Calculated values of the gap between filled and empty levels and maximum atomic spin moment are presented for 14 point defects in crystals that contain phosphorus. The calculations were carried out with VASP 6.6.1 at the HSE06 level. Prior to these calculations, all structures were relaxed using PBEsol.

| crystal | crystal structure | defect | gap between filled and empty levels (eV) | max. spin moment of an atom (μB) |
|---|---|---|---|---|
| SrLa2P2Cl2 | Cc | La vacancy (site 2 of 2), cell of 27 atoms | 0.389 | 0.108 |
| TiP2S6 | Fdd2 | P-on-S antisite (site 2 of 3), cell of 36 atoms | 1.561 | 0.330 |
| MoPO5 | P4/n | Mo vacancy, cell of 27 atoms | 1.994 | 1.523 |
| K3Li3AsP | R3m | Sn-doped, cell of 32 atoms | 0.603 | 0.407 |
| In3As2P | I-4m2 | As interstitial, −1.5% biaxial strain in the (001) plane, cell of 31 atoms | 0.468 | 0.241 |
| AlGa2In3P6 | Pm | Ga vacancy (site 2 of 2), cell of 23 atoms | 0.000 | 0.230 |
| Al5SbAs3P | Cm | Al vacancy (next to 2 As and 2 P), cell of 29 atoms | 0.000 | 0.244 |
| BP | Imm2 | P vacancy, −1.2% biaxial strain in the (110) plane, cell of 31 atoms | 0.000 | 0.192 |
| NbPO5 | P4/nmm | O vacancy (next to 1 Nb), cell of 27 atoms | 1.154 | 1.269 |
| GaInP2 | P3m1 | In vacancy, cell of 35 atoms | 0.000 | 0.116 |
| Li4PH | C2/c | H vacancy, cell of 23 atoms | 0.515 | 0.037 |
| Al2BP3 | I-4m2 | P interstitial, cell of 31 atoms | 0.590 | 0.243 |
| Al2AsP | R3m | P interstitial, −1% biaxial strain in the (0001) plane, cell of 29 atoms | 0.419 | 0.156 |
| Al8Sb3AsP4 | R3m | Al-on-P antisite (site 2 of 2), cell of 32 atoms | 0.000 | 0.000 |

On the whole, the data show a positive tendency, with a larger maximum atomic spin moment mostly found alongside a larger gap between filled and empty levels. The H vacancy in Li4PH and the Al vacancy in Al5SbAs3P run counter to this tendency. The gap between filled and empty levels of the H vacancy in Li4PH (0.515 eV) exceeds that of the Al vacancy in Al5SbAs3P (0.000 eV), whereas the maximum atomic spin moment of the H vacancy in Li4PH (0.037 μB) is smaller than that of the Al vacancy in Al5SbAs3P (0.244 μB).